The table below holds 11 crystals that contain zinc. Its columns give the shear modulus, density and elastic constant C13. The values come from calculations with PBEsol in VASP.

| crystal | shear modulus (GPa) | density (g/cm³) | C13 (GPa) |
|---|---|---|---|
| ZnIrRuSn (P4mm) | 87 | 13.33 | 159.9 |
| ZnPbTe2 (R-3m) | 19 | 7.93 | 41.4 |
| HfZn2SiO6 (R3) | 109 | 7.25 | 148.5 |
| CsZn4AsN2 (P4/mmm) | 26 | 6.03 | 23.6 |
| Zn5CdTe5S (P3m1) | 21 | 5.60 | 30.8 |
| Zn2GeO4 (I-42d) | 38 | 5.25 | 97.7 |
| MgZn5O6 (P31m) | 40 | 5.22 | 109.1 |
| Zn3TeS2 (I-4m2) | 29 | 4.90 | 54.3 |
| ZnPdF6 (R-3) | 27 | 4.88 | 37.8 |
| Zn2CdSeS2 (I-4m2) | 25 | 4.85 | 58.1 |
| MgZn2O3 (P3m1) | 42 | 4.74 | 89.8 |

HfZn2SiO6 has the highest shear modulus here, 109 GPa. ZnPbTe2 has the lowest, 19 GPa. A higher elastic constant C13 usually means a higher shear modulus in this table. The link is a tendency, not an exact one. ZnPbTe2 and CsZn4AsN2 do not fit the tendency. ZnPbTe2 has a higher elastic constant C13 (41.4 GPa, against 23.6 GPa for CsZn4AsN2). Its shear modulus is lower all the same (19 GPa, against 26 GPa). The 3 crystals that contain tellurium have a mean shear modulus of 23 GPa. The others have a mean of 49 GPa.